# Results for crystals that contain titanium: elastic constant C12, phonon-limited resistivity at 300 K and electron–phonon coupling constant

For 9 crystals that contain titanium, the elastic constant C12, phonon-limited resistivity at 300 K and electron–phonon coupling constant were computed at the r2SCAN level in the unnamed code and are listed here.

| crystal | structure | C12 (GPa) | resistivity from phonons at 300 K (μΩ cm) | electron–phonon coupling λ |
|---|---|---|---|---|
| Ti2RuMo | P4/mmm | 156.18 | 11.61 | 0.48 |
| Li2TiAl | Heusler | 45.13 | 54.09 | 0.47 |
| TiAl3 | I4/mmm | 92.26 | 9.52 | 0.17 |
| TiTaAlMo | P4mm | 125.66 | 35.84 | 0.31 |
| HfTiCO | P4/mmm | 220.31 | 23.56 | 0.79 |
| TiGa | P4/mmm | 71.15 | 15.08 | 0.34 |
| TiAlNi2 | Heusler | 152.66 | 45.60 | 0.68 |
| TiMoN2 | P-6m2 | 198.59 | 94.63 | 1.16 |
| TiAlCuW | F-43m | 140.61 | 73.37 | 0.28 |

As a tendency, a larger electron–phonon coupling constant went with a higher elastic constant C12 in this table. The trend did not hold for Li2TiAl and TiAlCuW: Li2TiAl had the larger electron–phonon coupling constant (0.47, against 0.28 for TiAlCuW), but its elastic constant C12, 45.13 GPa, was lower than that of TiAlCuW, 140.61 GPa.

Taking only the 5 crystals that contain aluminium gave a mean elastic constant C12 of 111.26 GPa. The other crystals averaged 161.56 GPa. At the top of the range for elastic constant C12 was HfTiCO with 220.31 GPa. At the bottom was Li2TiAl with 45.13 GPa.